## Change in volume per atom, density of states near the Fermi level and distance to the site's neighbours computed for point defects in crystals that contain copper

Below are calculated values of the change in volume per atom, density of states near the Fermi level and distance to the site's neighbours for 14 point defects in crystals that contain copper, obtained with PBEsol in VASP.

| crystal | crystal structure | defect | change in volume (%) | DOS within 0.4 eV of the Fermi level (states/eV per atom) | mean distance to neighbours (Å) |
|---|---|---|---|---|---|
| AlInCu | Ima2 | 12.5% Zn | −0.23 | 0.36 | 2.78 |
| Cu | fcc | Zn-doped, cell of 27 atoms | 0.64 | 0.31 | 2.54 |
| Ti2CuS4 | spinel | In-doped, cell of 28 atoms | 3.32 | 0.56 | 2.41 |
| ZrCuSiAs | P4/nmm | Nb-doped, cell of 32 atoms | −0.79 | 0.24 | 2.71 |
| Al4CuPt | P4/mmm | Cd-doped, cell of 24 atoms | 3.13 | 0.34 | 2.70 |
| Cu3Sn | Pmmn | 25% Bi | 3.01 | 0.25 | 2.82 |
| NbCu2 | cubic Laves | Fe-doped, cell of 24 atoms | −0.32 | 1.19 | 2.44 |
| Al3CuAg | P3m1 | Pb-doped, cell of 45 atoms | 2.56 | 0.28 | 3.11 |
| AlNiCuMo | Pmmm | 25% Ga | 0.02 | 0.96 | 2.64 |
| Al3Cu2Ir | Cmmm | Cd-doped, cell of 24 atoms | 1.73 | 0.24 | 2.81 |
| Cu2As | P4/nmm | 25% P | −2.19 | 0.32 | 2.51 |
| TiCu4As2P2 | P4/mmm | S-doped, cell of 36 atoms | −0.09 | 0.54 | 2.48 |
| Al2Cu2Rh | R3m | 12.5% Si | −0.45 | 0.47 | 2.63 |
| MgCu4Sn | F-43m | Ga-doped, cell of 24 atoms | −0.20 | 0.19 | 2.92 |

- As a rule, though not in every case, the crystals with a larger distance to the site's neighbours are those with a lower density of states near the Fermi level.
- A counterexample is AlInCu with 12.5% Zn, whose distance to the site's neighbours (2.78 Å) is larger than that of Zn-doped Cu (2.54 Å) but whose density of states near the Fermi level (0.36 states/eV per atom) is higher than the value for Zn-doped Cu (0.31 states/eV per atom).
- AlNiCuMo with 25% Ga likewise breaks the pattern when set beside Cu2As with 25% P. With 2.64 Å, its distance to the site's neighbours is larger than the 2.51 Å of Cu2As with 25% P, but its density of states near the Fermi level (0.96 states/eV per atom) is higher than that of Cu2As with 25% P (0.32 states/eV per atom).
- The highest density of states near the Fermi level in the table belongs to Fe-doped NbCu2, at 1.19 states/eV per atom, while Ga-doped MgCu4Sn has the lowest, at 0.19 states/eV per atom.
- A similar distance to the site's neighbours, 2.64 Å for AlNiCuMo with 25% Ga and 2.63 Å for Al2Cu2Rh with 12.5% Si, does not mean a similar density of states near the Fermi level here: the values are 0.96 states/eV per atom and 0.47 states/eV per atom.